**Hafnium-doped crystals that contain carbon: distance to the site's neighbours and substitution energy**

Here are 19 hafnium-doped crystals that contain carbon, each with its distance to the site's neighbours and substitution energy as calculated by PBEsol. The calculations were run in VASP.

\begin{tabular}{lrrrr}
\hline
crystal & crystal structure & defect & mean distance to neighbours (Å) & substitution energy (eV) \\
\hline
TaNbC & P3m1 & Hf-doped, cell of 27 atoms & 2.2402 & -0.1 \\
ZrTaC2 & P-3m1 & Hf-doped, cell of 36 atoms & 2.2945 & -0.2 \\
TiTaNb2C2 & P3m1 & Hf-doped, cell of 24 atoms & 2.2384 & 0.0 \\
TiVCN & R3m & Hf-doped, cell of 28 atoms & 2.1677 & 0.3 \\
Zr3NbC4 & R-3m & Hf-doped, cell of 32 atoms & 2.3069 & -0.8 \\
TaNbC2 & P4/mmm & Hf-doped, cell of 32 atoms & 2.2400 & -0.9 \\
Ti3NbAl2C2 & P3m1 & Hf-doped, cell of 32 atoms & 2.2270 & 0.0 \\
ZrWCO & R3m & Hf-doped, cell of 28 atoms & 2.1974 & -0.1 \\
ZrTa2C3 & P-3m1 & Hf-doped, cell of 24 atoms & 2.2919 & -0.2 \\
Zr2CN & P4/mmm & Hf-doped, cell of 32 atoms & 2.2808 & -0.1 \\
TiWC & P3m1 & Hf-doped, cell of 27 atoms & 2.1788 & 0.3 \\
ZrNb2CN2 & Immm & Hf-doped, cell of 30 atoms & 2.2229 & -0.1 \\
ZrTiCN & R3m & Hf-doped, cell of 28 atoms & 2.2467 & -0.2 \\
Zr2CS & P6\_3/mmc & Hf-doped, cell of 32 atoms & 2.2774 & 0.1 \\
Ti3AlC & Pm-3m & Hf-doped, cell of 40 atoms & 2.1559 & 0.4 \\
Zr3TaC4 & Pm-3m & Hf-doped, cell of 32 atoms & 2.2877 & -0.2 \\
NbC & rock salt & Hf-doped, cell of 32 atoms & 2.2439 & -0.7 \\
Ti2PbC & P6\_3/mmc & Hf-doped, cell of 32 atoms & 2.2160 & 0.0 \\
TiTaC2 & P4/mmm & Hf-doped, cell of 32 atoms & 2.2409 & 0.0 \\
\hline
\end{tabular}

Of all the crystals in the table, Hf-doped Zr3NbC4 has the largest distance to the site's neighbours, at 2.3069 Å, and Hf-doped Ti3AlC has the smallest, at 2.1559 Å. On the whole, the substitution energy and the distance to the site's neighbours move in opposite directions: where the substitution energy is higher, the distance to the site's neighbours is usually smaller. Compare Hf-doped Zr2CS and Hf-doped ZrWCO: the substitution energy is higher for Hf-doped Zr2CS (0.1 eV, against -0.1 eV), while the distance to the site's neighbours is larger (2.2774 Å, against 2.1974 Å). On average, the distance to the site's neighbours is 2.2089 Å for the 8 crystals that contain titanium and 2.2621 Å for the remaining ones.

The defects considered here are neutral, and their energies refer to atoms exchanged with the pure elements.